A look at minimum optical phonon frequency and volume per atom in crystals that contain zirconium

None of the values below were measured. The minimum optical phonon frequency and volume per atom of these 12 crystals that contain zirconium were calculated with MACE-MPA-0 in MACE.

| crystal | structure | min. optical phonon at Γ (cm⁻¹) | volume per atom (Å³) |
|---|---|---|---|
| ZrTiW2N2 | Amm2 | −36.2 | 13.303 |
| ZrTiFe2H2 | Amm2 | 102.3 | 10.389 |
| ZrTi7Si8 | Pmmm | −56.9 | 14.915 |
| ZrHfCN | P2_1/m | 109.0 | 12.273 |
| ZrMnO3 | R3c | 115.2 | 13.056 |
| ZrNiSi2 | Pmn2_1 | 109.0 | 14.284 |
| CaZrAl2O6 | R32 | −209.8 | 10.118 |
| ZrHf4N5 | R-3m | 69.7 | 11.775 |
| BaZr2PbO6 | P4/mmm | −98.9 | 15.170 |
| Zr2Si3C5 | P3m1 | −45.1 | 12.873 |
| ZrSnPb2Se6 | Cm | 24.7 | 34.823 |
| Li2ZrWO6 | P4/m | −237.3 | 12.226 |

Looking at volume per atom alone, ZrSnPb2Se6 leads with 34.823 Å³, and CaZrAl2O6 trails with 10.118 Å³. Knowing the minimum optical phonon frequency of a crystal here says little about its volume per atom.

In the table below, a negative phonon frequency is the usual shorthand for an imaginary one, and an imaginary frequency means the structure is not stable in this form.